**Crystals that contain indium and their calculated density and volume per atom**

Calculated values of the density and volume per atom are reported for 10 crystals that contain indium. The unnamed code was used throughout, with PBEsol as the method. Unlike the other columns, the mean atomic mass is determined by the composition alone and was not calculated.

\begin{tabular}{lrrrr}
\hline
crystal & structure & density (g/cm³) & volume per atom (Å³) & mean atomic mass (u) \\
\hline
In2FeF4 & I4/mmm & 5.243 & 16.35 & 51.6 \\
GaIn3N4 & Cm & 6.782 & 14.39 & 58.8 \\
Ga3InAs2N2 & P3m1 & 5.920 & 17.59 & 62.7 \\
InCuSe2 & Cmmm & 6.697 & 20.85 & 84.1 \\
Ba4Mg2In2SiGe3 & Fmm2 & 4.930 & 30.13 & 89.5 \\
In3SbAsP & Pmm2 & 5.424 & 29.19 & 95.4 \\
Ti2In5 & P4/mbm & 7.601 & 20.90 & 95.7 \\
InAg & R-3m & 9.239 & 20.01 & 111.3 \\
In2CuAgTe4 & I-4 & 6.057 & 31.24 & 113.9 \\
BaIn4 & I4/mmm & 6.766 & 29.29 & 119.3 \\
\hline
\end{tabular}

A larger volume per atom is generally accompanied by a higher mean atomic mass, although the trend is not strict. A deviation is observed for Ba4Mg2In2SiGe3 compared with InAg. Its volume per atom is larger (30.13 Å³ against 20.01 Å³), but its mean atomic mass (89.5 u) is lower than that of InAg (111.3 u). Among the crystals considered, In2CuAgTe4 has the largest volume per atom, at 31.24 Å³, while the smallest volume per atom, 14.39 Å³, is obtained for GaIn3N4.